# Films with (10-11) faces: ionisation energy and electron affinity

Here, 8 films with (10-11) faces are listed with their ionisation energy and electron affinity. Each value was computed with PBEsol in the unnamed code.

```
crystal            crystal structure                    film  ionisation energy (eV)  electron affinity (eV)
C(10-11)                         R-3         7.1 Å, H-capped                     4.1                    1.03
Sc2O3(10-11)                   P-3m1                  10.3 Å                     2.7                    1.83
TiZnO3(10-11)                    R-3                   4.2 Å                     6.3                    3.44
CdTiO3(10-11)                    R-3                   4.3 Å                     5.9                    3.53
BaCd2As2(10-11)                P-3m1                  13.9 Å                     4.3                    3.93
Zr2Ge4SO11(10-11)                  –  12 Å, S at the surface                     6.4                    3.95
CaMg2Sb2(10-11)                P-3m1                  10.6 Å                     4.9                    3.99
GeO2(10-11)                   P3_121                   6.9 Å                     7.7                    6.03
```

Of all crystals in the table, GeO2(10-11) has the highest ionisation energy, at 7.7 eV. Sc2O3(10-11) has the lowest ionisation energy, at 2.7 eV. Most crystals with a larger electron affinity also show a higher ionisation energy. This does not have to hold for every pair. One exception can be seen when BaCd2As2(10-11) is compared with TiZnO3(10-11). BaCd2As2(10-11) has the larger electron affinity, 3.93 eV against 3.44 eV. But its ionisation energy is lower, 4.3 eV against 6.3 eV.